Computed maximum gap near the Fermi level and maximum atomic spin moment for point defects in crystals that contain oxygen

The maximum gap near the Fermi level and maximum atomic spin moment of 15 point defects in crystals that contain oxygen fill the table below. None of these numbers is measured. VASP computes them all with B3LYP. The structures come from an earlier relaxation with r2SCAN.

```
crystal     crystal structure                        defect  max. gap near the Fermi level (eV)  max. spin moment of an atom (μB)
ScAlO3                    R32  Al vacancy, cell of 39 atoms                                4.48                              0.64
Mg3ZnO4                  Cmmm  Zn vacancy, cell of 31 atoms                                4.76                              0.24
SiO2                     C2/c    Ag-doped, cell of 24 atoms                                4.60                              0.45
AlFeBi2O6                  R3    Sn-doped, cell of 40 atoms                                1.85                              4.12
ZrTiPb2O6                I4mm     N-doped, cell of 30 atoms                                1.49                              0.64
Li2CrO4                  Cmcm                         25% V                                2.78                              0.31
HfTiO4                P-42_1m    Cl-doped, cell of 24 atoms                                3.02                              0.40
HfSn3O8                  C222                       12.5% N                                3.14                              0.63
NaO                     P-62m     P-doped, cell of 36 atoms                                1.49                              0.30
Y2Zr2O7                 Fd-3m  Zr vacancy, cell of 43 atoms                                2.11                              0.60
Ag2O3                    Fdd2    Pd-doped, cell of 30 atoms                                1.77                              0.63
Mg4SiSnO8               F-43m  Mg vacancy, cell of 27 atoms                                2.89                              0.50
NbInO4                   P2/c     W-doped, cell of 24 atoms                                3.22                              0.80
HfTiAl4O10               Amm2                          5% N                                2.58                              0.53
YTaO4                    P2/c                       12.5% N                                2.28                              0.49
```

The maximum atomic spin moments scatter without a clear trend when we order the crystals by maximum gap near the Fermi level.